**Worked example on crystals that contain tungsten: density, volume per atom and formation energy**

We calculated the density, volume per atom and formation energy for 17 crystals that contain tungsten with PBE in GPAW. The results are given in the table. The column for mean atomic mass did not come from the calculations. It was worked out from the formula.

| crystal | density (g/cm³) | volume per atom (Å³) | formation energy (eV/atom) | mean atomic mass (u) |
|---|---|---|---|---|
| WPb2 (P6_422) | 14.66 | 22.59 | 1.062 | 199 |
| WMoSb2 (P-6m2) | 10.89 | 19.95 | 0.465 | 131 |
| Co3AgW2 (R-3m) | 13.41 | 13.47 | 0.445 | 109 |
| VW (R-3m) | 12.79 | 15.24 | 0.307 | 117 |
| CrGa8W (C2/m) | 8.31 | 15.87 | 0.089 | 79 |
| W3Mo4 (C2/m) | 13.94 | 15.92 | −0.005 | 134 |
| WS3 (P6/mmm) | 4.14 | 28.05 | −0.064 | 70 |
| TiCo4W (F-43m) | 10.64 | 12.15 | −0.110 | 78 |
| TaAl5CuW (P4/mmm) | 7.64 | 15.30 | −0.152 | 70 |
| WMo2C3 (P-6m2) | 10.93 | 10.43 | −0.202 | 69 |
| TiAl4W (Amm2) | 5.99 | 15.69 | −0.205 | 57 |
| NbVW2Si4Ge4 (Pmma) | 8.64 | 14.65 | −0.217 | 76 |
| ZrWGe4 (P2) | 9.35 | 16.74 | −0.224 | 94 |
| ZrW3Si7Ge (I4mm) | 8.68 | 14.55 | −0.274 | 76 |
| TaW2N3 (P-62c) | 15.55 | 10.51 | −0.440 | 98 |
| Ti6V3WSi6 (P312) | 5.61 | 14.67 | −0.713 | 50 |
| BaSrMgWO6 (F-43m) | 6.63 | 13.26 | −2.720 | 53 |

When the crystals were compared by density and by mean atomic mass, a higher density was mostly matched by a higher mean atomic mass. For WMo2C3 compared with CrGa8W, the tendency was reversed. The density was 10.93 g/cm³ against 8.31 g/cm³, while the mean atomic mass was 69 u against 79 u, so WMo2C3 had the higher density and still the lower mean atomic mass. We found CrGa8W to be less dense than WMo2C3 even though its atoms were heavier. Its volume per atom was 15.87 Å³, compared with 10.43 Å³ for WMo2C3. Because density is the mean atomic mass divided by this volume, the larger volume of CrGa8W accounted for the result. A useful comparison was that of WMoSb2 with WMo2C3. Their densities of 10.89 g/cm³ and 10.93 g/cm³ were almost equal, while their mean atomic masses of 131 u and 69 u were not.